We computed the volumes per atom of 13 crystals that contain zinc with PBEsol in GPAW. The values are listed below. Unlike the other columns, the mean atomic mass does not come from the calculations but simply from the formula.

| crystal | volume per atom (Å³) | mean atomic mass (u) |
|---|---|---|
| Zn4SiGeO8 (I-4) | 11.746 | 35 |
| Zn3FeC4 (Immm) | 9.783 | 38 |
| ZnP4 (P4_12_12) | 17.766 | 38 |
| ZnCdGe4O10 (Amm2) | 11.296 | 39 |
| CaLiZn2 (F-43m) | 18.342 | 44 |
| ZnSnN2 (Pmn2_1) | 13.448 | 53 |
| MgZnSe2 (P4/mmm) | 19.273 | 62 |
| Zn2SiGeAs4 (Ama2) | 21.985 | 66 |
| ZnCd4Se4S (Cm) | 26.020 | 86 |
| Zn2BeHg3Se6 (Cm) | 24.564 | 101 |
| KZnBi (P4/nmm) | 29.831 | 104 |
| Zn2Cd3Hg3Se8 (Cmm2) | 26.841 | 106 |
| ZnTl2GeSe4 (I-42m) | 25.068 | 108 |

At the two ends of the range in volume per atom are KZnBi, with 29.831 Å³, and Zn3FeC4, with 9.783 Å³. Looking down the table, one sees that the volume per atom mostly follows the mean atomic mass: crystals with a higher mean atomic mass usually have a larger volume per atom. ZnTl2GeSe4 is an exception to this trend: its mean atomic mass is higher than that of KZnBi (108 u against 104 u), yet its volume per atom is smaller (25.068 Å³ against 29.831 Å³). For the 5 crystals that contain selenium, the mean volume per atom comes to 24.353 Å³. The other crystals give a mean of 16.775 Å³.